# A look at density of states near the Fermi level and work function across films with (100) faces

Here are 6 films with (100) faces, and for each one we've got the density of states near the Fermi level and work function, computed with RPBE using Quantum ESPRESSO. For the structures, we started from ones relaxed with PBEsol.

| crystal | crystal structure | film | DOS within 0.2 eV of the Fermi level (states/eV per atom) | work function (eV) |
|---|---|---|---|---|
| IrO2(100) | – | 11 Å, O at the surface | 0.80 | 5.892 |
| TiIrO4(100) | – | 10 Å, O at the surface | 0.60 | 5.669 |
| Ru5S2O8(100) | – | 11 Å, S at the surface | 0.54 | 5.409 |
| Ti3Ir3Se2O10(100) | – | 10 Å, Se at the surface | 0.62 | 5.669 |
| WP2(100) | C2/m | 14.8 Å | 0.42 | 4.536 |
| Ru5Se2O8(100) | – | 11 Å, Se at the surface | 0.50 | 4.937 |

Of all the crystals listed, IrO2(100) comes out with the largest work function, 5.892 eV, while WP2(100) has the smallest, 4.536 eV. In most cases, a crystal with a larger work function also has a higher density of states near the Fermi level. Take the 3 crystals that contain iridium: mean work function 5.743 eV. The others: mean work function 4.961 eV.